We calculate the longitudinal speed of sound, lattice parameter a, Young's modulus and minimum direct gap of 8 crystals with the rock-salt structure. We use WC and run the calculations in SIESTA. The table below shows the results.

```json
[
  {"crystal": "LiH", "longitudinal speed of sound (km/s)": 11.021, "a (Å)": 4.004, "Young's modulus (GPa)": 98.9, "minimum direct gap (eV)": 2.9},
  {"crystal": "MgO", "longitudinal speed of sound (km/s)": 9.414, "a (Å)": 4.244, "Young's modulus (GPa)": 290.8, "minimum direct gap (eV)": 4.4},
  {"crystal": "NaH", "longitudinal speed of sound (km/s)": 5.990, "a (Å)": 4.811, "Young's modulus (GPa)": 48.0, "minimum direct gap (eV)": 4.6},
  {"crystal": "KH", "longitudinal speed of sound (km/s)": 4.427, "a (Å)": 5.620, "Young's modulus (GPa)": 26.5, "minimum direct gap (eV)": 3.3},
  {"crystal": "RbH", "longitudinal speed of sound (km/s)": 2.770, "a (Å)": 5.946, "Young's modulus (GPa)": 18.9, "minimum direct gap (eV)": 2.7},
  {"crystal": "CsH", "longitudinal speed of sound (km/s)": 2.445, "a (Å)": 6.267, "Young's modulus (GPa)": 19.7, "minimum direct gap (eV)": 2.2},
  {"crystal": "PbTe", "longitudinal speed of sound (km/s)": 3.160, "a (Å)": 6.475, "Young's modulus (GPa)": 67.4, "minimum direct gap (eV)": 0.7},
  {"crystal": "CsBr", "longitudinal speed of sound (km/s)": 2.435, "a (Å)": 7.180, "Young's modulus (GPa)": 17.1, "minimum direct gap (eV)": 4.6}
]
```

Crystals with a larger lattice parameter a mostly have a lower longitudinal speed of sound. An exception is PbTe against RbH: PbTe has the larger lattice parameter a of the two (6.475 Å against 5.946 Å), yet its longitudinal speed of sound of 3.160 km/s is higher than that of RbH (2.770 km/s).